VASP calculations at the r2SCAN+rVV10 level were carried out for 13 crystals that contain beryllium, and the resulting volume per atom, density and band gap are tabulated below.

```
crystal             volume per atom (Å³)  density (g/cm³)  band gap (eV)
BeAg2SiC2 (P-6m2)                  12.73              6.0            0.0
BeHgS2 (P3m1)                      19.40              5.9            1.1
BeSnP2 (I-42d)                     19.76              4.0            1.2
BeS (NiAs type)                    12.32              2.8            1.8
BeTe (zinc blende)                 22.51              5.0            2.3
MgBe3Te4 (P-43m)                   25.14              4.6            2.4
BeSe (zinc blende)                 17.13              4.3            3.1
BeSe (P-3m1)                       18.50              3.9            3.4
BeS (zinc blende)                  14.38              2.4            3.5
BeS (P-3m1)                        15.81              2.2            4.0
BeS (wurtzite)                     14.41              2.4            4.0
BeBr2 (Ibam)                       26.14              3.6            5.8
BeBrCl (Pbam)                      24.16              2.8            6.1
```

The density ranges from 2.2 g/cm³ for BeS (P-3m1) to 6.0 g/cm³ for BeAg2SiC2. Where the density is higher, the band gap is, as a rule, smaller. An exception is formed by BeSe (zinc blende) and BeS (NiAs type): the density of BeSe (zinc blende) (4.3 g/cm³) is higher than that of BeS (NiAs type) (2.8 g/cm³), yet its band gap (3.1 eV) is larger than that of BeS (NiAs type) (1.8 eV). In the series BeS (zinc blende) 2.4 g/cm³, BeSe (zinc blende) 4.3 g/cm³, BeTe 5.0 g/cm³, a single element is replaced by the next one down its group, and the density rises at each step. The 5 crystals that contain sulfur have a mean density of 3.1 g/cm³, the others one of 4.3 g/cm³.